Survey of mean nearest-neighbour distance, formation energy, minimum optical phonon frequency and maximum zone-centre phonon frequency without LO shift across crystals that contain aluminium

The table lists 10 crystals that contain aluminium with their mean nearest-neighbour distance, formation energy, minimum optical phonon frequency and maximum zone-centre phonon frequency without LO shift. All values were calculated with PBE in VASP.

| crystal | mean nearest-neighbour distance (Å) | formation energy (eV/atom) | min. optical phonon at Γ (cm⁻¹) | max. phonon at Γ, no LO shift (cm⁻¹) |
|---|---|---|---|---|
| YAlB2N4 (Pm) | 1.626 | -0.90 | 39.6 | 1187.8 |
| AlCuO2 (P6_3/mmc) | 1.895 | -2.08 | 72.2 | 811.8 |
| AlB2 (P6/mmm) | 1.955 | -0.04 | 286.2 | 978.7 |
| Al4SbAsP2 (Pmm2) | 2.453 | -0.43 | 71.3 | 387.9 |
| MnAlCoCu (P4mm) | 2.516 | -0.18 | 168.1 | 325.8 |
| AlCu2Rh (P4/mmm) | 2.556 | -0.44 | 156.9 | 287.6 |
| Al2GaSb2As (Imm2) | 2.562 | -0.23 | 64.6 | 335.3 |
| NbAl2Ni (I4/mmm) | 2.675 | -0.17 | 125.5 | 323.8 |
| AlGaIn2Sb4 (P-42m) | 2.754 | -0.13 | 38.0 | 283.1 |
| MgAl (R-3m) | 2.988 | 0.03 | 143.1 | 288.4 |

The mean nearest-neighbour distance reaches its maximum for MgAl and its minimum for YAlB2N4. The two values are 2.988 Å and 1.626 Å. The mean nearest-neighbour distance and the maximum zone-centre phonon frequency without LO shift tend to move in opposite directions. Where the mean nearest-neighbour distance is larger, the maximum zone-centre phonon frequency without LO shift is mostly lower. NbAl2Ni is an exception. Its mean nearest-neighbour distance is larger than that of AlCu2Rh (2.675 Å against 2.556 Å). Yet its maximum zone-centre phonon frequency without LO shift, 323.8 cm⁻¹, is higher than that of AlCu2Rh, 287.6 cm⁻¹.